A table of minimum direct gaps for crystals of three elements

For this exercise we took 9 crystals of three elements and calculated their minimum direct gaps with PBEsol, using VASP. The results are in the table. We did not relax the structures in this step. They had already been relaxed with PBE. Note for beginners: the mean atomic mass was obtained from the chemical formula alone, not from the calculations.

| crystal | structure | mean atomic mass (u) | minimum direct gap (eV) |
|---|---|---|---|
| Zn2SO4 | P2/c | 32 | 3.0 |
| TiCu4S4 | I-42m | 48 | 1.7 |
| Hf3SnO8 | Amm2 | 65 | 2.8 |
| BaAg2S2 | P-3m1 | 83 | 0.7 |
| AlBO3 | R-3c | 17 | 5.8 |
| GeSnN2 | P2_1/c | 55 | 1.5 |
| Sc2InN3 | C2/m | 41 | 1.3 |
| Zn4CdTe5 | I-4m2 | 101 | 0.8 |
| TiSiO4 | Pmn2_1 | 23 | 1.6 |

As a rule, a higher mean atomic mass went along with a smaller minimum direct gap in this table. The rule was a tendency, and it had exceptions. The trend breaks for Hf3SnO8 and Sc2InN3. Although the mean atomic mass of Hf3SnO8 is higher (65 u, compared with 41 u for Sc2InN3), the minimum direct gap of Hf3SnO8 is larger (2.8 eV, compared with 1.3 eV).